For 6 crystals with the half-Heusler structure that contain nitrogen I calculated the band gap, mean nearest-neighbour distance, bulk modulus and longitudinal speed of sound with PBEsol, using VASP. The results are in the table below.

| crystal | band gap (eV) | mean nearest-neighbour distance (Å) | bulk modulus (GPa) | longitudinal speed of sound (km/s) |
|---|---|---|---|---|
| HfNF | 3.890 | 2.21 | 231 | 5.77 |
| SnNF | 0.338 | 2.26 | 158 | 6.12 |
| LiZnN | 0.681 | 2.10 | 126 | 7.08 |
| LiMgN | 2.363 | 2.15 | 104 | 9.43 |
| LiCdN | 0.000 | 2.30 | 98 | 4.85 |
| ZrNF | 3.191 | 2.23 | 215 | 7.19 |

Of all entries, HfNF has the highest bulk modulus, at 231 GPa, and LiCdN has the lowest, at 98 GPa. Sorting by bulk modulus puts the crystals roughly, but not exactly, in order of rising band gap. One case against the trend: for SnNF the bulk modulus is 158 GPa and the band gap is 0.338 eV, for LiMgN the bulk modulus is 104 GPa and the band gap is 2.363 eV. The higher bulk modulus here comes with the smaller band gap. The 3 crystals that contain fluorine have a mean bulk modulus of 201 GPa. The others average 109 GPa.